Given: the formation energy and lattice parameter a of 6 crystals of space group Pm that contain chlorine, as calculated with rev-vdW-DF2 in Quantum ESPRESSO.

| crystal | formation energy (eV/atom) | a (Å) |
|---|---|---|
| Ge3SnAsS2Cl | -0.306 | 4.713 |
| BaPbC2S2N2Cl2 | -0.815 | 5.797 |
| Ge2Sn2AsS2Cl | -0.389 | 4.478 |
| Ge4AsS2Cl | -0.296 | 4.468 |
| Sn4AsS2Cl | -0.485 | 4.578 |
| GeSn3AsS2Cl | -0.458 | 4.499 |

Crystals with a higher formation energy mostly have a smaller lattice parameter a. Ge3SnAsS2Cl and GeSn3AsS2Cl go against it. Although the formation energy of Ge3SnAsS2Cl (-0.306 eV/atom) is higher than that of GeSn3AsS2Cl (-0.458 eV/atom), its lattice parameter a (4.713 Å) is larger than the 4.499 Å of GeSn3AsS2Cl. BaPbC2S2N2Cl2 has the largest lattice parameter a in the table, 5.797 Å. Ge4AsS2Cl has the smallest lattice parameter a, 4.468 Å.